## Calculated density and mean nearest-neighbour distance of crystals that contain tin

Below are calculated density and mean nearest-neighbour distance for 7 crystals that contain tin. The method throughout is r2SCAN, and the code is VASP. The mean atomic mass column is taken from the formula, not from any of the runs.

```
crystal               density (g/cm³)  mean atomic mass (u)  mean nearest-neighbour distance (Å)
SiSn (Pmm2)                       4.5                 73.40                                 2.53
HfSnS4 (Cmmm)                     5.2                 70.91                                 2.51
Si3Sn5 (P3m1)                     4.8                 84.73                                 2.63
MgSnSeC (I2_12_12_1)              4.7                 58.50                                 2.28
Cd2SiSnAs4 (Fmm2)                 5.3                 83.91                                 2.48
MnRu2Sn (Heusler)                10.5                 93.95                                 2.69
MoSn3S8 (R-3m)                    4.2                 59.05                                 2.50
```

Of all the entries, MnRu2Sn has the largest mean nearest-neighbour distance, at 2.69 Å, and MgSnSeC has the smallest, at 2.28 Å. Crystals with a higher mean atomic mass tend to have a larger mean nearest-neighbour distance as well, though this is a tendency and not a strict rule. An exception to watch for is Cd2SiSnAs4. Its mean atomic mass of 83.91 u is above the 70.91 u of HfSnS4, and still its mean nearest-neighbour distance (2.48 Å) is smaller than that of HfSnS4 (2.51 Å).